Calculated gap between filled and empty levels, maximum shift of a host atom and outward shift of the neighbours for silicon vacancies in crystals that contain carbon

Listed here are the gap between filled and empty levels, maximum shift of a host atom and outward shift of the neighbours of 10 silicon vacancies in crystals that contain carbon. All values were obtained from GFN1-xTB calculations run in tblite 0.8.0.

| crystal | crystal structure | defect | gap between filled and empty levels (eV) | max. shift of a host atom (Å) | mean outward shift of neighbours (Å) |
|---|---|---|---|---|---|
| TiSi4C5 | R3m | Si vacancy (site 1 of 4), cell of 39 atoms | 0.35 | 0.41 | 0.345 |
| Si4SnC5 | R3m | Si vacancy (site 1 of 4), cell of 39 atoms | 0.35 | 0.45 | 0.334 |
| TiSi5C6 | P3m1 | Si vacancy (site 2 of 5), cell of 47 atoms | 0.09 | 0.35 | 0.329 |
| Si7SnC8 | Cm | Si vacancy (site 5 of 7), cell of 31 atoms | 0.09 | 0.36 | 0.293 |
| Si4GeC5 | R3m | Si vacancy (site 3 of 4), cell of 39 atoms | 0.10 | 0.33 | 0.277 |
| Si5PbC6 | Cm | Si vacancy (site 4 of 5), cell of 23 atoms | 0.38 | 1.03 | 0.223 |
| SiC | Amm2 | Si vacancy (next to 3 C), +3% biaxial strain in the (001) plane, cell of 31 atoms | 0.07 | 0.31 | 0.204 |
| Si3SnC4 | P-43m | Si vacancy, cell of 31 atoms | 0.00 | 0.21 | 0.203 |
| Si5SnC6 | Cm | Si vacancy (site 1 of 5), cell of 35 atoms | 0.03 | 0.65 | -0.066 |
| Si4PbC5 | R3m | Si vacancy (site 2 of 4), cell of 29 atoms | 0.00 | 2.28 | -0.805 |

Similar outward shift of the neighbours does not mean similar gap between filled and empty levels here: the Si vacancy in Si4SnC5 and the Si vacancy in TiSi5C6 are at 0.334 Å and 0.329 Å in outward shift of the neighbours, but at 0.35 eV and 0.09 eV in gap between filled and empty levels. On the whole, gap between filled and empty levels increases along with outward shift of the neighbours: where the outward shift of the neighbours is larger, the gap between filled and empty levels is usually larger too. An exception is found for the Si vacancy in TiSi5C6 and the Si vacancy in Si5PbC6: the Si vacancy in TiSi5C6 has the larger outward shift of the neighbours of the two (0.329 Å against 0.223 Å), yet its gap between filled and empty levels is smaller (0.09 eV against 0.38 eV).